This table holds 7 point defects in crystals that contain iron. For each one it gives the change in volume per atom and distance to the site's neighbours, as calculated with PET-OMat-S in UPET.

| crystal | crystal structure | defect | change in volume (%) | mean distance to neighbours (Å) |
|---|---|---|---|---|
| FeB | Pnma | 25% Co | -0.77 | 2.121 |
| MnFe3Ni2 | P4/mmm | 25% Cu | 1.01 | 2.533 |
| FeCoNiPt | Pmmm | 25% Zn | 1.55 | 2.645 |
| Fe | bcc | 6.25% Ni | 0.81 | 2.469 |
| FeCoB | Fmmm | Zn-doped, cell of 36 atoms | 0.68 | 2.518 |
| Fe2P | P4/nmm | 12.5% Mn | 0.41 | 2.216 |
| MnFe2Ni9 | P4/mmm | 11.1% Li | 0.09 | 2.492 |

The distance to the site's neighbours ranges from 2.121 Å for FeB with 25% Co to 2.645 Å for FeCoNiPt with 25% Zn. Crystals with a larger distance to the site's neighbours mostly have a larger change in volume per atom as well. There are exceptions.

Fe with 6.25% Ni and Zn-doped FeCoB are a counterexample. With 2.518 Å against 2.469 Å, Zn-doped FeCoB has the larger distance to the site's neighbours. But its change in volume per atom is smaller: 0.68 %, against 0.81 % for Fe with 6.25% Ni. Of the crystals here, 3 contain nickel. For them the mean distance to the site's neighbours is 2.557 Å, against 2.331 Å for the others.